# Calculated mean nearest-neighbour distance, formation energy and density of crystals that contain phosphorus

Calculations with vdW-DF-C09 in SIESTA gave the mean nearest-neighbour distance, formation energy and density listed here for 11 crystals that contain phosphorus. The column of mean atomic mass is derived from the formula alone and involves no calculation.

| crystal | mean nearest-neighbour distance (Å) | formation energy (eV/atom) | density (g/cm³) | mean atomic mass (u) |
|---|---|---|---|---|
| InBSbP (R3m) | 2.2131 | 0.13 | 5.22 | 69.59 |
| CuAgSi4P6 (Cm) | 2.2630 | -0.12 | 3.45 | 39.13 |
| In7As3P4 (R3m) | 2.5933 | -0.17 | 5.02 | 82.31 |
| GaIn3As2P2 (R3m) | 2.5359 | -0.19 | 4.97 | 78.25 |
| Al3Sb2P (P3m1) | 2.5331 | -0.22 | 3.69 | 59.24 |
| AlIn2AsP2 (I-4m2) | 2.4998 | -0.29 | 4.37 | 65.58 |
| Ga7As3P4 (R3m) | 2.4040 | -0.34 | 4.55 | 59.77 |
| NbInP2Cl2 (P2/m) | 2.5537 | -0.45 | 4.40 | 56.76 |
| Al7As3P4 (R3m) | 2.4105 | -0.54 | 2.91 | 38.40 |
| YAl3P4 (Cm) | 2.4218 | -0.62 | 2.64 | 36.72 |
| InSi2PO8 (I-4m2) | 1.7102 | -1.78 | 4.61 | 27.50 |

Across the table, the formation energy tends to be higher in crystals whose mean atomic mass is higher. AlIn2AsP2 departs from this pattern relative to CuAgSi4P6. Its mean atomic mass is higher, 65.58 u against 39.13 u, while its formation energy is lower, -0.29 eV/atom against -0.12 eV/atom.